Here are formation energy and density of 20 crystals of space group P-6m2. Every number comes from an r2SCAN calculation in the unnamed plane-wave code.

<table>
<tr><th>crystal</th><th>formation energy (eV/atom)</th><th>density (g/cm³)</th></tr>
<tr><td>BaAlGa</td><td>-0.44</td><td>4.319</td></tr>
<tr><td>Ca3ZrAs2C</td><td>-0.69</td><td>3.623</td></tr>
<tr><td>TiTaWC</td><td>-0.30</td><td>12.498</td></tr>
<tr><td>BaBi</td><td>-1.08</td><td>6.243</td></tr>
<tr><td>K3Na3Bi2</td><td>-0.47</td><td>3.280</td></tr>
<tr><td>Al6RhIr</td><td>-0.56</td><td>6.657</td></tr>
<tr><td>Ti12TlCd2Sn</td><td>-0.08</td><td>6.519</td></tr>
<tr><td>CrMoP2</td><td>-0.52</td><td>6.530</td></tr>
<tr><td>NbAlW</td><td>0.14</td><td>10.050</td></tr>
<tr><td>CaY6Ag</td><td>0.14</td><td>4.527</td></tr>
<tr><td>HfTaNb2N4</td><td>-1.41</td><td>11.501</td></tr>
<tr><td>In3Cu4Au</td><td>0.19</td><td>9.399</td></tr>
<tr><td>Cs3Ag3Bi2</td><td>0.15</td><td>5.678</td></tr>
<tr><td>Li7Mg</td><td>-0.01</td><td>0.729</td></tr>
<tr><td>Ta3V2N5</td><td>-1.29</td><td>11.938</td></tr>
<tr><td>Al3Cd</td><td>0.10</td><td>4.567</td></tr>
<tr><td>Nb2P3</td><td>-0.79</td><td>5.440</td></tr>
<tr><td>GeSnPb2</td><td>0.20</td><td>7.224</td></tr>
<tr><td>VMo3N4</td><td>-0.65</td><td>8.461</td></tr>
<tr><td>LaSc7</td><td>0.04</td><td>3.583</td></tr>
</table>

There is no discernible trend of formation energy with density among these entries. Splitting the table, the 3 crystals that contain tantalum average 11.979 g/cm³ in density, against 5.696 g/cm³ for all others. The highest density in the table belongs to TiTaWC (12.498 g/cm³), the lowest to Li7Mg (0.729 g/cm³).